## Table of Fermi velocity and density of states near the Fermi level for crystals of two elements

Listed below are the Fermi velocity and density of states near the Fermi level of 13 crystals of two elements. All values were obtained from PBE calculations in GPAW. The structures used in these calculations had previously been relaxed with PBEsol.

| crystal | mean Fermi velocity (×10⁵ m/s) | DOS within 0.2 eV of the Fermi level (states/eV per atom) |
|---|---|---|
| InAu (Imma) | 10.471 | 0.272 |
| CaSi2 (R-3m) | 4.013 | 0.234 |
| FeCo (P2_1/m) | 3.242 | 0.870 |
| Co2Cu (CdI2 type) | 3.837 | 0.711 |
| BaSr (Cmmm) | 3.306 | 1.109 |
| NbW3 (Cmmm) | 7.464 | 0.407 |
| Ni3Pt (Cmmm) | 2.487 | 1.527 |
| CaLi2 (I4/mmm) | 5.143 | 0.791 |
| W3Mo (R-3m) | 7.823 | 0.488 |
| SiC (WC type) | 10.781 | 0.284 |
| CoMo3 (Immm) | 2.975 | 1.260 |
| NbAs2 (I4/mmm) | 8.089 | 0.466 |
| CdAu (Pmma) | 11.585 | 0.301 |

The Fermi velocity ranges from 2.487 ×10⁵ m/s for Ni3Pt to 11.585 ×10⁵ m/s for CdAu. The density of states near the Fermi level tends to decrease as the Fermi velocity increases: crystals whose Fermi velocity is higher mostly have a lower density of states near the Fermi level.

One deviation concerns NbAs2 and CaSi2: with 8.089 ×10⁵ m/s against 4.013 ×10⁵ m/s, NbAs2 has the higher Fermi velocity, yet its density of states near the Fermi level, 0.466 states/eV per atom, is higher than the 0.234 states/eV per atom of CaSi2. The mean Fermi velocity is 3.351 ×10⁵ m/s over the 3 entries that contain cobalt and 7.116 ×10⁵ m/s over all other entries.